# Calculated minimum direct gap and mean nearest-neighbour distance across crystals of three elements

Calculations with MS2 in VASP supply the minimum direct gap and mean nearest-neighbour distance of 14 crystals of three elements, which the following table sets side by side. We take the mean atomic mass straight from each formula rather than from the calculations.

```
crystal	structure	minimum direct gap (eV)	mean nearest-neighbour distance (Å)	mean atomic mass (u)
In3I2Br	P-6m2	1.1	3.38	113.03
Cs2HI	P4/mbm	3.5	3.30	98.43
Pb2TeSe	Pm	0.4	3.10	155.24
InAlSb2	R3m	0.9	2.71	96.33
AlInP2	R3m	2.1	2.41	50.94
Al2InP3	Pmm2	1.9	2.39	43.62
CuAgS	Cmcm	0.4	2.31	67.83
ScIn3N4	Pm-3m	0.9	2.31	55.68
BaZrO3	cubic perovskite	3.7	2.27	55.31
SnPbO3	P4mm	2.8	2.13	74.78
ZrHfO4	I4_1/a	4.7	2.05	55.62
LaAlO3	cubic perovskite	3.8	2.04	42.78
GaInO3	R3c	2.0	1.97	46.51
MgSiO3	R-3	6.8	1.81	20.08
```

The largest mean nearest-neighbour distance belongs to In3I2Br (3.38 Å) and the smallest to MgSiO3 (1.81 Å). Crystals with a larger mean nearest-neighbour distance mostly have a higher mean atomic mass as well. The trend does not hold for AlInP2 and SnPbO3. The mean nearest-neighbour distance of AlInP2 (2.41 Å) exceeds that of SnPbO3 (2.13 Å), while the mean atomic mass of AlInP2 (50.94 u) is lower than the 74.78 u of SnPbO3.